## Net spin moments per atom of crystals that contain nickel

Calculated values of the net spin moments per atom are reported for 12 crystals that contain nickel. Quantum ESPRESSO 7.5 was used throughout, with revPBE as the method. All calculations were performed on geometries previously relaxed with PBEsol. Unlike the other columns, the mean atomic mass is determined by the composition alone and was not calculated.

\begin{tabular}{lrr}
\hline
crystal & net moment per atom (μB) & mean atomic mass (u) \\
\hline
NiO (R-3m) & 0.00 & 37.3 \\
Fe7NiB4 (Cmm2) & 1.05 & 41.1 \\
Fe8Co3Ni (Pm-3m) & 2.27 & 56.9 \\
MnFeNi2 (Pmmm) & 0.00 & 57.0 \\
Mn2CoNi5 (Pmmm) & 1.21 & 57.8 \\
FeCo2Ni (P-6m2) & 1.58 & 58.1 \\
CoNiCu (Imm2) & 0.77 & 60.4 \\
LaMn2Ni3 (P6/mmm) & 1.28 & 70.8 \\
FeNi2Pt (Pmmm) & 0.00 & 92.1 \\
FeNiIr2 (P-6m2) & 0.33 & 124.7 \\
FeNiPt2 (P-6m2) & 1.05 & 126.2 \\
NiReBi (half-Heusler) & 0.99 & 151.3 \\
\hline
\end{tabular}

Although MnFeNi2 and FeCo2Ni have nearly equal values of the mean atomic mass, 57.0 u and 58.1 u, the net spin moment per atom is 0.00 μB for MnFeNi2 and 1.58 μB for FeCo2Ni. Within this set, the mean atomic mass and the net spin moment per atom appear to be unrelated. The mean net spin moment per atom amounts to 1.46 μB for the 4 crystals that contain cobalt and to 0.59 μB for the others.